# Mean nearest-neighbour distance and work function for a set of films that contain nickel

Listed below are 14 films that contain nickel with their mean nearest-neighbour distance and work function. The values were calculated in VASP at the PBEsol level.

```
crystal	crystal structure	film	mean nearest-neighbour distance (Å)	work function (eV)
NiPtW(010)	Imm2	9.4 Å	2.583	5.035
Al5NiAg2(110)	Pmm2	7.0 Å	2.579	4.352
Mg5Ni2Rh3(110)	–	11 Å, Ni at the surface	2.574	3.828
TiNi2W(110)	P4/mmm	5.6 Å	2.546	4.171
NiSb(10-10)	NiAs type	10.2 Å	2.519	4.520
ZrAlNi(10-10)	P-62m	5.9 Å	2.513	3.681
Ni2Cu3Ag3(111)	–	8 Å, Ag at the surface	2.463	4.924
Al4Co2NiPt(110)	P4/mmm	6.0 Å	2.455	4.942
Fe2NiRu(110)	P4/mmm	8.4 Å	2.437	4.738
NiCu(001)	C2/m	3.8 Å	2.421	5.159
Al2NiCu(100)	Imm2	5.5 Å	2.376	4.047
Ni3TeSe2(11-20)	–	10 Å, Te at the surface	2.347	4.590
NiRuSi4(11-20)	R-3m	3.9 Å	2.325	4.675
Mg3Ni2O5(001)	–	10 Å, Ni at the surface	2.065	4.639
```

Of the crystals in the table, NiCu(001) had the largest work function, at 5.159 eV, and ZrAlNi(10-10) the smallest, at 3.681 eV. In this set of crystals, the work function gave no clear indication of the mean nearest-neighbour distance.